Point defects in crystals that contain hafnium: change in volume per atom and maximum atomic spin moment

Take 7 point defects in crystals that contain hafnium. Their change in volume per atom and maximum atomic spin moment were worked out with PBEsol in GPAW, and that is what the table shows.

| crystal | crystal structure | defect | change in volume (%) | max. spin moment of an atom (μB) |
|---|---|---|---|---|
| HfO2 | P2_1/c | La-doped, cell of 24 atoms | 5.0 | 0.1 |
| HfTiV2O8 | Immm | 12.5% N | 2.7 | 0.8 |
| HfTiO4 | P2_12_12 | 6.25% F | 1.3 | 0.2 |
| Sr2HfRuO6 | I4/m | 16.7% N | 0.7 | 0.8 |
| ZrHfO4 | P2_1/m | 6.25% F | 0.1 | 0.1 |
| SrHfO3 | cubic perovskite | V-doped, cell of 40 atoms | -2.2 | 0.9 |
| HfSnS4 | Imma | Cr-doped, cell of 24 atoms | -3.8 | 2.2 |

If you sort by maximum atomic spin moment, the changes in volume per atom tend to drop as you go, so a larger maximum atomic spin moment mostly goes with a smaller change in volume per atom. An exception is HfTiV2O8 with 12.5% N: its maximum atomic spin moment is larger than that of ZrHfO4 with 6.25% F (0.8 μB against 0.1 μB), yet its change in volume per atom is larger (2.7 % against 0.1 %).